All 17 films that contain indium in the table were run through SevenNet with SevenNet-0 to obtain their surface energy and mean nearest-neighbour distance.

```json
[
  {"crystal": "AlIn2Cu3O6(100)", "crystal structure": "C2/m", "film": "7.0 Å", "surface energy (J/m²)": 1.51, "mean nearest-neighbour distance (Å)": 1.871},
  {"crystal": "ScAlInN3(11-20)", "crystal structure": "P3m1", "film": "6.2 Å", "surface energy (J/m²)": 1.39, "mean nearest-neighbour distance (Å)": 2.006},
  {"crystal": "AlInO3(010)", "crystal structure": "Cc", "film": "12.3 Å", "surface energy (J/m²)": 1.15, "mean nearest-neighbour distance (Å)": 1.817},
  {"crystal": "YScAlInN4(010)", "crystal structure": "Cm", "film": "3.5 Å", "surface energy (J/m²)": 0.95, "mean nearest-neighbour distance (Å)": 1.915},
  {"crystal": "In2O3(0001)", "crystal structure": "R-3c", "film": "7.3 Å", "surface energy (J/m²)": 0.93, "mean nearest-neighbour distance (Å)": 2.088},
  {"crystal": "In2SiSnO7(010)", "crystal structure": "Cm", "film": "8.9 Å", "surface energy (J/m²)": 0.90, "mean nearest-neighbour distance (Å)": 1.852},
  {"crystal": "In2Ni3Bi2(001)", "crystal structure": "C2/m", "film": "10.2 Å", "surface energy (J/m²)": 0.56, "mean nearest-neighbour distance (Å)": 2.579},
  {"crystal": "InN(001)", "crystal structure": "rock salt", "film": "7.0 Å", "surface energy (J/m²)": 0.48, "mean nearest-neighbour distance (Å)": 2.336},
  {"crystal": "In5As2P3(100)", "crystal structure": "I-4m2", "film": "8.4 Å", "surface energy (J/m²)": 0.46, "mean nearest-neighbour distance (Å)": 2.576},
  {"crystal": "AlIn2SbAs2(010)", "crystal structure": "Imm2", "film": "6.5 Å", "surface energy (J/m²)": 0.42, "mean nearest-neighbour distance (Å)": 2.606},
  {"crystal": "AlGaInAs3(11-20)", "crystal structure": "P3m1", "film": "4.2 Å", "surface energy (J/m²)": 0.38, "mean nearest-neighbour distance (Å)": 2.476},
  {"crystal": "Ga2InSb2As(11-20)", "crystal structure": "P3m1", "film": "6.5 Å", "surface energy (J/m²)": 0.38, "mean nearest-neighbour distance (Å)": 2.584},
  {"crystal": "In3SbAsP(100)", "crystal structure": "Imm2", "film": "11.1 Å", "surface energy (J/m²)": 0.37, "mean nearest-neighbour distance (Å)": 2.652},
  {"crystal": "Al2Ga2InSb5(11-20)", "crystal structure": "R3m", "film": "6.7 Å", "surface energy (J/m²)": 0.37, "mean nearest-neighbour distance (Å)": 2.681},
  {"crystal": "AlIn2SbP2(100)", "crystal structure": "I4mm", "film": "5.6 Å", "surface energy (J/m²)": 0.35, "mean nearest-neighbour distance (Å)": 2.555},
  {"crystal": "In2CuAu3(110)", "crystal structure": "P4mm", "film": "5.0 Å", "surface energy (J/m²)": 0.34, "mean nearest-neighbour distance (Å)": 2.779},
  {"crystal": "In2SbP(11-20)", "crystal structure": "R3m", "film": "8.9 Å", "surface energy (J/m²)": 0.32, "mean nearest-neighbour distance (Å)": 2.646}
]
```

In2CuAu3(110) has the largest mean nearest-neighbour distance of the set, 2.779 Å, while the smallest mean nearest-neighbour distance is that of AlInO3(010), 1.817 Å. As a rule, though with exceptions, the surface energy is lower in crystals whose mean nearest-neighbour distance is larger. Not every pair follows the tendency. The mean nearest-neighbour distance of AlIn2SbAs2(010) is larger than that of AlIn2SbP2(100) (2.606 Å versus 2.555 Å), while its surface energy of 0.42 J/m² is higher than the 0.35 J/m² of AlIn2SbP2(100). Also off the trend are ScAlInN3(11-20) and In2SiSnO7(010). The mean nearest-neighbour distance of ScAlInN3(11-20) is larger (2.006 Å against 1.852 Å), while its surface energy is higher than that of In2SiSnO7(010) (1.39 J/m² against 0.90 J/m²). Similar mean nearest-neighbour distance does not mean similar surface energy here. AlIn2Cu3O6(100) (1.871 Å) and In2SiSnO7(010) (1.852 Å) reach 1.51 J/m² and 0.90 J/m² respectively.